The band gaps of 9 crystals of space group P4mm were determined by HSE06 calculations in PySCF and are presented below. The geometries used here were obtained from an earlier relaxation with PBEsol. The mean atomic mass is fixed by the chemical formula and therefore does not depend on the calculations.

```
crystal,band gap (eV),mean atomic mass (u)
BaTiO3,3.17,46.6
TiPbTeO2,0.61,82.9
K2Ag2TeSe,1.25,83.4
PbZrO3,3.14,69.3
TiPbSO2,1.46,63.8
SrHfO3,5.32,62.8
TiPbSeO2,1.33,73.2
SrTiO3,3.22,36.7
SnPbO3,2.30,74.8
```

Among the crystals considered, SrHfO3 has the largest band gap (5.32 eV), while TiPbTeO2 has the smallest (0.61 eV). The mean atomic mass generally runs counter to the band gap, being lower in crystals whose band gap is larger. This tendency is not without exceptions. Although K2Ag2TeSe has the larger band gap (1.25 eV against 0.61 eV for TiPbTeO2), its mean atomic mass of 83.4 u is higher than that of TiPbTeO2, 82.9 u. A similar band gap does not imply a similar mean atomic mass, as the case of BaTiO3 (3.17 eV, 46.6 u) and PbZrO3 (3.14 eV, 69.3 u) shows. The 5 crystals that contain lead have a mean band gap of 1.77 eV, compared with 3.24 eV for the remaining entries. In the series TiPbSO2 1.46 eV, TiPbSeO2 1.33 eV, TiPbTeO2 0.61 eV, where a single element is replaced by the next member of its group, the band gap decreases at every step.